Each of the 9 crystals of space group R3m below is given with its Fermi velocity, density of states near the Fermi level and mean nearest-neighbour distance. These were calculated with vdW-DF-cx in SIESTA.

```
crystal   mean Fermi velocity (×10⁵ m/s)  DOS within 0.2 eV of the Fermi level (states/eV per atom)  mean nearest-neighbour distance (Å)
AlAuPCl                            4.684                                                       0.25                                 2.53
NbS2                               2.443                                                       0.88                                 2.47
TaS2                               2.752                                                       0.75                                 2.47
CuGeAsTe                           4.353                                                       0.29                                 2.46
CuGeAsSe                           4.088                                                       0.17                                 2.40
In2SbN                             4.818                                                       0.36                                 2.37
AlAuBrN                            2.953                                                       0.45                                 2.15
InCuO2                             1.824                                                       0.37                                 2.07
AlCuBrN                            3.218                                                       0.39                                 2.07
```

Of these crystals, NbS2 has the highest density of states near the Fermi level, at 0.88 states/eV per atom. CuGeAsSe has the lowest density of states near the Fermi level, at 0.17 states/eV per atom. A higher Fermi velocity goes with a lower density of states near the Fermi level in most cases here. Compare In2SbN and CuGeAsSe. The Fermi velocity is higher for In2SbN (4.818 ×10⁵ m/s) than for CuGeAsSe (4.088 ×10⁵ m/s). The density of states near the Fermi level is higher for In2SbN (0.36 states/eV per atom) than for CuGeAsSe (0.17 states/eV per atom). Crystals that contain copper, 4 of them, have a mean density of states near the Fermi level of 0.30 states/eV per atom. The remaining ones have a mean of 0.54 states/eV per atom.